**Table of lattice parameter a and formation energy for crystals of space group P-4m2 that contain bismuth**

I ran SevenNet-0 calculations in SevenNet 0.13.0 for 8 crystals of space group P-4m2 that contain bismuth, and the table collects their lattice parameter a and formation energy. The mean atomic mass column comes from the chemical formula alone.

| crystal | a (Å) | mean atomic mass (u) | formation energy (eV/atom) |
|---|---|---|---|
| TaBiO4 | 3.62 | 75.65 | -1.987 |
| Mn2NiCuBiSb | 4.33 | 93.81 | 0.044 |
| Na2MnZnBi2 | 4.47 | 97.38 | -0.128 |
| CuBiTe2 | 4.54 | 131.93 | -0.147 |
| Gd2AuBi4 | 4.63 | 192.48 | -0.608 |
| Ba3Ca3GaBiO2 | 5.24 | 84.29 | -1.460 |
| Ba3Ca3AlBiO2 | 5.27 | 80.02 | -1.391 |
| Ba3Ca3InBiO2 | 5.29 | 88.80 | -1.490 |

Formation energy ranges from -1.987 eV/atom for TaBiO4 up to 0.044 eV/atom for Mn2NiCuBiSb. Crystals with a higher formation energy mostly have a higher mean atomic mass as well, though not in every case.

One case against the trend: for Mn2NiCuBiSb the formation energy is 0.044 eV/atom and the mean atomic mass is 93.81 u, for Gd2AuBi4 the formation energy is -0.608 eV/atom and the mean atomic mass is 192.48 u. The higher formation energy here comes with the lower mean atomic mass. I also found Ba3Ca3AlBiO2 and Ba3Ca3InBiO2 going against it. With -1.391 eV/atom against -1.490 eV/atom, Ba3Ca3AlBiO2 has a higher formation energy than Ba3Ca3InBiO2, while its mean atomic mass of 80.02 u is lower than that of Ba3Ca3InBiO2, which is 88.80 u. In the series Ba3Ca3AlBiO2 -1.391 eV/atom, Ba3Ca3GaBiO2 -1.460 eV/atom, Ba3Ca3InBiO2 -1.490 eV/atom, only one element changes, moving down its group, and the formation energy goes down every time.